Calculations with PBEsol in the unnamed plane-wave code gave density of states near the Fermi level, change in volume per atom and distance to the site's neighbours for 20 gold-doped crystals. The results are listed below.

| crystal | crystal structure | defect | DOS within 0.4 eV of the Fermi level (states/eV per atom) | change in volume (%) | mean distance to neighbours (Å) |
|---|---|---|---|---|---|
| SrCu2O3 | Cmmm | Au-doped, cell of 36 atoms | 0.297 | 1.5 | 2.024 |
| MoN | P6_3/mmc | Au-doped, cell of 32 atoms | 0.442 | 1.9 | 2.350 |
| Co5Ni4 | I4/mmm | Au-doped, cell of 27 atoms | 1.078 | 2.6 | 2.532 |
| FeNi | P4/mmm | Au-doped, cell of 32 atoms | 0.792 | 2.2 | 2.564 |
| NiSi | Pmmn | Au-doped, cell of 32 atoms | 0.336 | 3.1 | 2.578 |
| LaGa2PtIr | Cmme | Au-doped, cell of 30 atoms | 0.519 | 0.5 | 2.585 |
| Cr3Rh | Pm-3n | Au-doped, cell of 32 atoms | 1.390 | 0.8 | 2.616 |
| ThNi2 | cubic Laves | Au-doped, cell of 24 atoms | 1.043 | 2.3 | 2.625 |
| Al2Cu3Pt5 | C2/m | Au-doped, cell of 30 atoms | 0.484 | 0.6 | 2.717 |
| CuSn | NiAs type | Au-doped, cell of 32 atoms | 0.301 | 1.5 | 2.735 |
| LiZn3CdPt3 | P-4m2 | Au-doped, cell of 32 atoms | 0.339 | 1.4 | 2.756 |
| AlPt3 | I4/mcm | Au-doped, cell of 32 atoms | 0.495 | 0.5 | 2.775 |
| Ga3Pt2 | P-3m1 | Au-doped, cell of 30 atoms | 0.222 | 0.9 | 2.780 |
| PtMo3 | Pm-3n | Au-doped, cell of 32 atoms | 0.964 | 0.3 | 2.789 |
| HfCoPt6 | P4/mmm | Au-doped, cell of 32 atoms | 0.961 | 1.2 | 2.798 |
| AlPd | P2_13 | Au-doped, cell of 32 atoms | 0.211 | 0.6 | 2.810 |
| Zr2Rh | I4/mcm | Au-doped, cell of 24 atoms | 1.223 | 0.7 | 2.827 |
| ZrPd7As2 | I4/mmm | Au-doped, cell of 30 atoms | 0.457 | 0.7 | 2.844 |
| HgPt5P | P4/mmm | Au-doped, cell of 28 atoms | 0.418 | 0.4 | 2.877 |
| Cu3Ag3Sn2 | Pm | Au-doped, cell of 32 atoms | 0.246 | 0.1 | 2.886 |

A larger change in volume per atom mostly goes with a smaller distance to the site's neighbours. Compare Au-doped HfCoPt6 and Au-doped LaGa2PtIr. For Au-doped HfCoPt6, the change in volume per atom is 1.2 %, for Au-doped LaGa2PtIr it is 0.5 %. So the change in volume per atom of Au-doped HfCoPt6 is larger. But the distance to the site's neighbours of Au-doped HfCoPt6, 2.798 Å, is larger than that of Au-doped LaGa2PtIr, 2.585 Å. Au-doped Cu3Ag3Sn2 has the largest distance to the site's neighbours in the table, 2.886 Å. The smallest distance to the site's neighbours belongs to Au-doped SrCu2O3, with 2.024 Å.